For 7 crystals that contain aluminium we tabulate the minimum direct gap, effective hole mass and effective electron mass. These are computed results, obtained with PBE using SIESTA 5.4.2. Before these calculations, the structures were relaxed using PBEsol, which is not the method used for the values here. Bear in mind that the mean atomic mass is a property of the formula alone and not an output of the calculations.

\begin{tabular}{lrrrrr}
\hline
crystal & structure & minimum direct gap (eV) & hole mass (mₑ) & mean atomic mass (u) & electron mass (mₑ) \\
\hline
AlGa2InO6 & Cm & 2.31 & 2.87 & 37.72 & 0.26 \\
MgAlInO4 & R3m & 2.84 & 2.56 & 32.87 & 0.31 \\
MgAl2O4 & spinel & 5.33 & 2.30 & 20.32 & 0.43 \\
LaAlO3 & Imma & 3.87 & 1.54 & 42.78 & 0.65 \\
Y2AlGaP4 & Cm & 1.13 & 1.24 & 49.80 & 0.19 \\
ScAl4Ga3N8 & Pm & 3.16 & 0.95 & 29.63 & 0.27 \\
Al2GaIn4P7 & R3m & 0.99 & 0.24 & 57.13 & 0.14 \\
\hline
\end{tabular}

The effective electron mass ranges from 0.14 mₑ for Al2GaIn4P7 up to 0.65 mₑ for LaAlO3. As a general trend, a crystal with a larger minimum direct gap tends to have a larger effective electron mass too.

Compare MgAl2O4 with LaAlO3. The minimum direct gap is 5.33 eV for MgAl2O4 and 3.87 eV for LaAlO3, so MgAl2O4 has the larger minimum direct gap, but its effective electron mass is smaller: 0.43 mₑ against 0.65 mₑ. The mean effective electron mass is 0.22 mₑ among the 4 crystals that contain gallium and 0.46 mₑ among those that do not.